# Minimum direct gaps in crystals of two elements

Calculations with r2SCAN in GPAW give the minimum direct gaps shown here. The set holds 9 crystals of two elements. Structure relaxation was done separately, with PBEsol. One column is different. The mean atomic mass comes from the formula, not from the calculations.

```
crystal     structure  mean atomic mass (u)  minimum direct gap (eV)
CaC2           I4/mmm                  21.4                     2.62
Ge3N4           I-43d                  39.1                     2.46
Si7Sn            Amm2                  39.4                     0.49
ZnO       zinc blende                  40.7                     1.13
Sr2Si    antifluorite                  67.8                     0.50
HfO2         I4_1/amd                  70.2                     5.30
HfO2           rutile                  70.2                     4.56
MnTe        NiAs type                  91.3                     0.86
ZnTe      zinc blende                  96.5                     1.96
```

No clear link between mean atomic mass and minimum direct gap appears here. HfO2 (I4_1/amd) has the largest minimum direct gap in the table, at 5.30 eV. Si7Sn has the smallest minimum direct gap, at 0.49 eV. A similar mean atomic mass does not mean a similar minimum direct gap. Ge3N4 and Si7Sn show this: 39.1 u and 39.4 u, but 2.46 eV and 0.49 eV.